The table below lists the mean nearest-neighbour distance, basal-plane Drude plasma energy and density of 13 crystals of space group P6_3/mmc, all calculated with PBEsol in VASP.

```
crystal,mean nearest-neighbour distance (Å),basal-plane Drude plasma energy (eV),density (g/cm³)
Ag,2.8622,8.925,10.75
Ti2In,2.7436,2.478,6.52
SrPtAs,2.7374,5.660,8.52
SrZnSi,2.7371,2.507,4.32
LaZnSi,2.6861,3.808,5.91
LaCuSi,2.6669,2.895,6.15
LiAuGe,2.6621,5.785,9.42
Ti2Al,2.6479,3.011,4.23
Ti2Ga,2.6187,2.844,5.89
CdCuSi,2.5337,7.839,6.85
Ti2S,2.4404,2.057,4.56
ReP2,2.4081,5.370,8.92
ReC2,2.1155,7.120,12.23
```

As a rule, though not without exceptions, a crystal with a higher basal-plane Drude plasma energy in this table also has a higher density. An exception to this trend shows up with Ti2Al and Ti2In. Although Ti2Al has the higher basal-plane Drude plasma energy of the two (3.011 eV against 2.478 eV), its density is lower, at 4.23 g/cm³ against 6.52 g/cm³.